Table of calculated density of states near the Fermi level and maximum atomic spin moment: films that contain platinum

We calculate the density of states near the Fermi level and maximum atomic spin moment of 12 films that contain platinum with WC, using FLEUR, and collect the values in the table below. All calculations use structures relaxed beforehand with PBE.

| crystal | crystal structure | film | DOS within 0.2 eV of the Fermi level (states/eV per atom) | max. spin moment of an atom (μB) |
|---|---|---|---|---|
| Ni3Pt(111) | Cu3Au type | 4.2 Å | 1.856 | 0.78 |
| NiPdPt2(110) | Pmmm | 8.9 Å | 1.732 | 0.89 |
| Ni2Pd3Pt5(101) | – | 11 Å, Ni at the surface | 1.961 | 0.92 |
| AlCo2Ni2Pt(001) | – | 13 Å, Al at the surface | 1.155 | 1.75 |
| Co2Ni2AuPt(001) | – | 13 Å, Au at the surface | 1.309 | 1.88 |
| Co2Ni2PdPt(001) | – | 13 Å, Pd at the surface | 1.294 | 1.93 |
| CoNiPt(001) | – | 13 Å, Pt at the surface | 1.274 | 1.94 |
| Co2PdPt(110) | Pmmm | 8.7 Å | 1.280 | 2.00 |
| CoPt(110) | P4/mmm | 9.5 Å | 1.436 | 2.09 |
| FeCo2Pt(110) | – | 8 Å, Pt at the surface | 1.052 | 2.80 |
| Fe2NiPt3(001) | P2/m | 13.2 Å | 1.044 | 3.14 |
| MnPt3(111) | Cu3Au type | 11.3 Å | 0.933 | 4.02 |

- The density of states near the Fermi level ranges from 0.933 states/eV per atom for MnPt3(111) to 1.961 states/eV per atom for Ni2Pd3Pt5(101).
- Where the maximum atomic spin moment is larger, the density of states near the Fermi level is mostly lower.
- CoPt(110) departs from this tendency: its maximum atomic spin moment is larger than that of AlCo2Ni2Pt(001) (2.09 μB against 1.75 μB), yet its density of states near the Fermi level is higher (1.436 states/eV per atom against 1.155 states/eV per atom).
- Among the 4 crystals that contain palladium, the mean density of states near the Fermi level is 1.567 states/eV per atom, against 1.257 states/eV per atom for all other entries.